Properties of crystals of space group Pm: bulk modulus, minimum optical phonon frequency and mean nearest-neighbour distance

For 15 crystals of space group Pm, the bulk modulus, minimum optical phonon frequency and mean nearest-neighbour distance were computed with PET-OMat-S using UPET, and the results are given in the table.

| crystal | bulk modulus (GPa) | min. optical phonon at Γ (cm⁻¹) | mean nearest-neighbour distance (Å) |
|---|---|---|---|
| Ti7NiSi8 | 142.2 | 71 | 2.4689 |
| Zn3CdTe3S | 44.2 | 33 | 2.5653 |
| Co10NiPt5 | 164.5 | 74 | 2.5022 |
| Zr3TiAl3Sn | 101.4 | 72 | 2.9245 |
| Ti3Co2Pt2Si | 176.9 | 51 | 2.4094 |
| Hf2NbNiSi4 | 126.2 | 90 | 2.4742 |
| ZnCu3Se3S | 67.5 | 50 | 2.3259 |
| AlIn2SbN2 | 66.9 | 25 | 2.1663 |
| Co2PdRuGe4 | 148.2 | 93 | 2.4143 |
| TiCo4Ni3Si4 | 193.8 | 85 | 2.3282 |
| V3Ni4Si | 190.6 | 103 | 2.4390 |
| HfTiSiGe | 137.0 | 105 | 2.5848 |
| Al5Co3 | 134.2 | 80 | 2.4363 |
| AlGa5SbAs5 | 56.5 | 50 | 2.5008 |
| Cu3Au3Sn2 | 90.0 | 40 | 2.7087 |

For the crystals listed, the bulk modulus varies without any clear dependence on the mean nearest-neighbour distance. With almost equal mean nearest-neighbour distance values of 2.5653 Å and 2.5848 Å, Zn3CdTe3S and HfTiSiGe nevertheless show distinctly different bulk modulus values, 44.2 GPa and 137.0 GPa. Among these crystals, Zr3TiAl3Sn shows the largest mean nearest-neighbour distance (2.9245 Å), while AlIn2SbN2 shows the smallest (2.1663 Å).